# A survey of effective hole mass, band gap and effective electron mass in crystals of space group Cm

Here we compare 9 crystals of space group Cm in terms of their effective hole mass, band gap and effective electron mass. The values were computed with PBE, using GPAW.

\begin{tabular}{lrrr}
\hline
crystal & hole mass (mₑ) & band gap (eV) & electron mass (mₑ) \\
\hline
HfGeSn2N4 & 0.58 & 1.32 & 0.522 \\
Mg5Cd3Se3S5 & 0.58 & 1.79 & 0.189 \\
Cd2TeS & 0.19 & 0.45 & 0.071 \\
WMoPb4O10 & 2.40 & 3.00 & 1.227 \\
TaNbS5 & 1.00 & 0.59 & 0.631 \\
Sc2AlIn3N6 & 0.48 & 1.14 & 0.161 \\
Mg2Cd3HgTe6 & 0.21 & 0.81 & 0.082 \\
Al2Ga3InN6 & 0.58 & 1.69 & 0.183 \\
MgSn2Pb2Te2Se3 & 0.14 & 0.41 & 0.239 \\
\hline
\end{tabular}

As a rule, crystals with a larger band gap also tend to have a larger effective hole mass, though the tendency is not strict. The tendency breaks down for HfGeSn2N4 and TaNbS5: HfGeSn2N4 has the larger band gap of the two (1.32 eV against 0.59 eV), yet its effective hole mass (0.58 mₑ) is smaller than that of TaNbS5 (1.00 mₑ).